Films with (110) faces and their calculated ionisation energy and band gap

For 10 films with (110) faces, the table gives the ionisation energy and band gap. These are calculated values, obtained with LDA in CP2K.

```
crystal        crystal structure             film  ionisation energy (eV)  band gap (eV)
YPO4(110)               I4_1/amd           12.2 Å                   7.704            4.8
CaCl2(110)              fluorite            9.4 Å                   6.441            4.4
SiC(110)             zinc blende  9.2 Å, H-capped                   5.090            2.0
Sn(110)                  diamond  4.6 Å, H-capped                   4.916            1.6
CdSe(110)            zinc blende            6.5 Å                   5.695            1.4
PbS(110)               rock salt            8.3 Å                   4.702            1.0
GaSb(110)            zinc blende            4.3 Å                   4.932            0.9
CdGeAs2(110)               I-42d            8.4 Å                   5.027            0.6
Mn2As2O7(110)               C2/m           15.7 Å                   4.959            0.5
SnSe(110)              rock salt           12.6 Å                   4.616            0.3
```

Crystals with a higher ionisation energy mostly have a larger band gap as well. CdGeAs2(110) and Sn(110) go against the tendency. Although the ionisation energy of CdGeAs2(110) is higher (5.027 eV versus 4.916 eV), its band gap is smaller than that of Sn(110) (0.6 eV versus 1.6 eV). The ionisation energy ranges from 4.616 eV for SnSe(110) up to 7.704 eV for YPO4(110).